## The volume per atom and density of crystals that contain tungsten as calculated

I used SevenNet with SevenNet-0 to calculate the volume per atom and density of 8 crystals that contain tungsten. The table collects the results. Unlike the other columns, the mean atomic mass comes from the formula, not from the calculations.

```
crystal,structure,volume per atom (Å³),mean atomic mass (u),density (g/cm³)
Ta2W2CN3,Imm2,10.82,98.0,15.03
ZrHf4W3C8,Cm,11.78,90.8,12.80
W2MoSi6,C222,13.62,70.2,8.56
WP,Pnma,14.73,107.4,12.11
TaPtIrW,Pmm2,15.87,188.0,19.67
W2Mo,I4/mmm,16.12,154.5,15.92
ZrHfW3Mo,R3m,18.59,152.9,13.66
WSb2,Fdd2,22.74,142.5,10.40
```

Where the mean atomic mass is higher, the volume per atom tends to be larger too. I note TaPtIrW and WSb2 as one departure from the rule. The mean atomic mass of TaPtIrW (188.0 u) is higher than that of WSb2 (142.5 u), and still its volume per atom, 15.87 Å³, is smaller than 22.74 Å³. Compared with W2MoSi6, Ta2W2CN3 is also out of line. Its mean atomic mass is higher (98.0 u against 70.2 u), whereas its volume per atom is smaller (10.82 Å³ against 13.62 Å³).

Not all of the crystals here are known to be makeable, and calculations of this kind do not decide it. Some exist only on paper.